Crystals of three elements, computed maximum zone-centre phonon frequency without LO shift, elastic constant C11 and volume per atom

Calculated maximum zone-centre phonon frequency without LO shift, elastic constant C11 and volume per atom for 7 crystals of three elements follow. Method: MACE-MPA-0, program: MACE 0.3.16.

```
crystal           structure  max. phonon at Γ, no LO shift (cm⁻¹)  C11 (GPa)  volume per atom (Å³)
CsHgCl3    cubic perovskite                                187.47      45.13                  31.6
Mg2Pb3As3              P4mm                                211.67      57.35                  25.0
Ca3ZnO                Pm-3m                                244.41      66.05                  22.8
HgPd3C                Pm-3m                                138.88     184.40                  14.5
Al2CuRu                P4mm                                348.28     267.19                  13.4
Co3Ru2Mo               P3m1                                231.97     385.64                  12.9
Mn2Co3Ni3             P-4m2                                256.33     258.43                  11.4
```

The largest volume per atom in the table belongs to CsHgCl3 (31.6 Å³), the smallest to Mn2Co3Ni3 (11.4 Å³). A larger volume per atom generally goes with a lower elastic constant C11, though not in every case. The tendency does not hold for Al2CuRu and Mn2Co3Ni3. Despite a larger volume per atom (13.4 Å³ against 11.4 Å³), Al2CuRu has a higher elastic constant C11, 267.19 GPa against 258.43 GPa.